## Calculated band gap and density for crystals that contain yttrium

Calculated values of band gap and density for 17 crystals that contain yttrium follow. All runs used PBE in SIESTA.

| crystal | band gap (eV) | density (g/cm³) |
|---|---|---|
| YTaW3Mo (R3m) | 0.000 | 13.57 |
| YAl2BiO6 (I-42m) | 2.573 | 6.91 |
| YVCoCu (Amm2) | 0.000 | 6.38 |
| YTiCoNi (Pmc2_1) | 0.000 | 6.30 |
| LiY3Cd2Pd2 (R-3m) | 0.000 | 6.17 |
| YSc2Ga2N5 (R-3m) | 1.004 | 5.60 |
| KYMo2O6 (P4/mmm) | 0.000 | 5.55 |
| YAl6Cu6 (Immm) | 0.000 | 5.48 |
| Y2SeO2 (P-3m1) | 2.155 | 5.46 |
| YAlO3 (cubic perovskite) | 2.848 | 5.27 |
| YAlO3 (Pnma) | 5.624 | 5.18 |
| CsYCdTe3 (Cmcm) | 1.565 | 5.12 |
| YSc5InN7 (Cm) | 0.453 | 5.09 |
| Y3ScO6 (Cmc2_1) | 3.831 | 4.92 |
| YS (rock salt) | 0.000 | 4.75 |
| YSc5N6 (C2/m) | 0.000 | 4.55 |
| CaYMg4 (F-43m) | 0.000 | 2.34 |

There is no evident relation between band gap and density in these data. YTaW3Mo has the highest density in the table (13.57 g/cm³), and CaYMg4 has the lowest (2.34 g/cm³).

As is usual for PBE, the calculated band gaps are expected to be smaller than measured ones.